The following table gives the band gaps of 13 crystals of space group P2_1. The values are results of PW91 calculations carried out in VASP 6.6.1. The structures used here come from an earlier relaxation carried out with PBEsol. Only the mean atomic mass is not a computed value. It is given by the formula of each crystal.

| crystal | band gap (eV) | mean atomic mass (u) |
|---|---|---|
| CoPdSi2 | 0.000 | 55 |
| ZrSiO4 | 2.464 | 31 |
| ZrTiO4 | 2.574 | 34 |
| AlNO4 | 5.527 | 17 |
| HfTiO4 | 2.503 | 48 |
| ZnBeHg2 | 0.000 | 119 |
| CoNiSiGe | 0.000 | 55 |
| HfSiO4 | 4.799 | 45 |
| NiRuSi2 | 0.000 | 54 |
| HfSi2GeO8 | 4.760 | 36 |
| SiGeN2O | 3.841 | 29 |
| Pt2TeSeS2 | 0.975 | 110 |
| ZrNbO4 | 0.000 | 41 |

A mean band gap of 3.308 eV is found for the 8 crystals that contain oxygen, and of 0.195 eV for the rest. On the whole, the band gap is smaller where the mean atomic mass is higher. A departure from this is found for HfSiO4 and ZrSiO4. Although the mean atomic mass of HfSiO4 is higher (45 u versus 31 u), its band gap is larger (4.799 eV versus 2.464 eV).